The rows hold 11 crystals that contain lithium. Their densities of states near the Fermi level are calculated values, obtained with PBE in CP2K 2026.2. The structures were relaxed beforehand with PBEsol. The mean atomic mass was not computed. It is read off the chemical formula.

| crystal | structure | DOS within 0.2 eV of the Fermi level (states/eV per atom) | mean atomic mass (u) |
|---|---|---|---|
| Li2WSnTe6 | R3 | 0.484 | 108.2 |
| Ba2Li2Cd3Sn3 | Cm | 0.459 | 98.2 |
| Li2Nb2Te3O3 | R3 | 0.511 | 63.0 |
| Li2Cd2SbN | R3m | 0.195 | 62.4 |
| Li3Ag3AsP | P3m1 | 0.041 | 56.3 |
| Li2ScAg2 | C2/m | 0.452 | 54.9 |
| Li2Cd2AsN | R3m | 0.100 | 54.6 |
| Li2Cd2PN | R3m | 0.053 | 47.3 |
| LiZn | Fd-3m | 0.303 | 36.2 |
| Li4NbO4 | I4/m | 0.030 | 20.5 |
| CaLi4MgSi2 | R3m | 0.165 | 18.5 |

Sort the rows by density of states near the Fermi level, and the mean atomic mass mostly rises along with it. Exceptions exist. Take LiZn: its density of states near the Fermi level, 0.303 states/eV per atom, is higher than that of Li3Ag3AsP, 0.041 states/eV per atom. Yet its mean atomic mass, 36.2 u, is lower than that of Li3Ag3AsP, 56.3 u. Li2ScAg2 and Li2Cd2SbN likewise go against the tendency. With 0.452 states/eV per atom, Li2ScAg2 has the higher density of states near the Fermi level of the two. Li2Cd2SbN has 0.195 states/eV per atom. Yet the mean atomic mass of Li2ScAg2, 54.9 u, is lower than that of Li2Cd2SbN, 62.4 u. Replacing one element by the next in its group gives Li2Cd2PN 0.053 states/eV per atom, Li2Cd2AsN 0.100 states/eV per atom, Li2Cd2SbN 0.195 states/eV per atom. The density of states near the Fermi level increases each time.